### Minimum optical phonon frequency and maximum zone-centre phonon frequency without LO shift for crystals of space group C2/m

Calculated values (PET-OMAD-S, UPET) of the minimum optical phonon frequency and maximum zone-centre phonon frequency without LO shift are tabulated for 18 crystals of space group C2/m. The mean atomic mass is not a calculated result. It follows from the formula.

```
crystal,min. optical phonon at Γ (cm⁻¹),mean atomic mass (u),"max. phonon at Γ, no LO shift (cm⁻¹)"
Ge3SnSe4,-66,82,162
Hf4CuAu,24,162,166
In2PdPt,75,133,194
BiTeS,36,123,202
Cd2PdPt,89,132,203
Cu2AuSn3,36,113,229
Ru3Sb4,79,113,236
Na2MgSnSe4,72,63,265
InCdS2Br,39,74,277
Ti4NbN5,100,35,604
Y6ScAlN8,-52,45,605
Hf5Nb2N7,94,84,606
Ta3Nb4N7,-84,72,623
Sc7InN8,143,34,624
Hf2Ta5N7,-127,97,638
Sc5InN6,126,35,639
LaAgW2O8,22,62,908
MgPbC2N4,90,39,2009
```

MgPbC2N4 has the highest maximum zone-centre phonon frequency without LO shift (2009 cm⁻¹) and Ge3SnSe4 the lowest maximum zone-centre phonon frequency without LO shift (162 cm⁻¹). The maximum zone-centre phonon frequency without LO shift and the mean atomic mass tend to move in opposite directions. Against the tendency, the mean atomic mass of Hf2Ta5N7 is higher than that of Na2MgSnSe4 (97 u against 63 u), although Hf2Ta5N7 has the higher maximum zone-centre phonon frequency without LO shift (638 cm⁻¹ against 265 cm⁻¹). Mean maximum zone-centre phonon frequency without LO shift: 794 cm⁻¹ for the 8 crystals that contain nitrogen, 284 cm⁻¹ for all others. A negative value in the phonon frequency table is to be read as an imaginary frequency. This means the structure is not stable as given.